This table lists the formation energy and volume per atom of 9 crystals that contain gadolinium. The values were calculated with PBE+U in VASP. The calculations did not produce the mean atomic mass. It was worked out from the formula.

```
crystal,formation energy (eV/atom),volume per atom (Å³),mean atomic mass (u)
Gd3Al2Pt4Ge2 (Cmcm),-0.875,20.45,131.9
GdPd6As4 (P-6m2),-0.562,17.37,99.6
GdFe6Ge6 (Cmcm),-0.261,14.35,71.4
GdCo9As2 (I4_1/amd),-0.150,12.72,69.8
EuGd2Ta2O9 (I4/mmm),-3.540,13.96,69.5
Gd2Cr3Co14 (R-3m),-0.011,12.69,68.2
GdTbFe8B2 (P6/mmm),-0.215,13.09,65.4
Sr3GdMn4O12 (Pm),-2.605,11.68,41.6
NaGdNi6O8 (R3),-1.385,11.44,41.3
```

In most cases, a larger volume per atom goes with a higher mean atomic mass. Comparing EuGd2Ta2O9 and GdCo9As2 shows an exception. The volume per atom is larger for EuGd2Ta2O9 (13.96 Å³) than for GdCo9As2 (12.72 Å³). The mean atomic mass, however, is lower for EuGd2Ta2O9 (69.5 u) than for GdCo9As2 (69.8 u).

A mean volume per atom of 12.36 Å³ is found for the 3 crystals that contain oxygen. The remaining crystals give a mean of 15.11 Å³. The table spans values of the volume per atom from 11.44 Å³ to 20.45 Å³. The top value is found for Gd3Al2Pt4Ge2. The bottom value is found for NaGdNi6O8.